Crystals that contain oxygen and their calculated net spin moments per atom

These 9 crystals that contain oxygen are listed with their net spin moments per atom, which we calculated with PBEsol in GPAW. No calculation is needed for the mean atomic mass, since the formula fixes it.

```
crystal,structure,mean atomic mass (u),net moment per atom (μB)
Fe2PbS2O,Pmmn,66.50,1.0
BaNi2Sb2O8,R-3,48.17,0.0
Fe2P2O7,C2/m,25.97,0.7
Ti2TaVO8,Pmm2,37.97,0.1
HfTiMn2O6,R3,43.22,0.0
ZnNi2O4,I4_1/a,35.25,0.3
Ca3MnO4,C2/m,29.90,0.6
ZnCuSi2O6,Cm,28.11,0.1
CaMgMnO4,I4mm,26.19,0.0
```

Fe2P2O7 and CaMgMnO4 have nearly the same mean atomic mass, 25.97 u and 26.19 u, but clearly different net spin moments per atom, 0.7 μB and 0.0 μB. Plot net spin moment per atom against mean atomic mass for this set and you get a scatter without an obvious trend.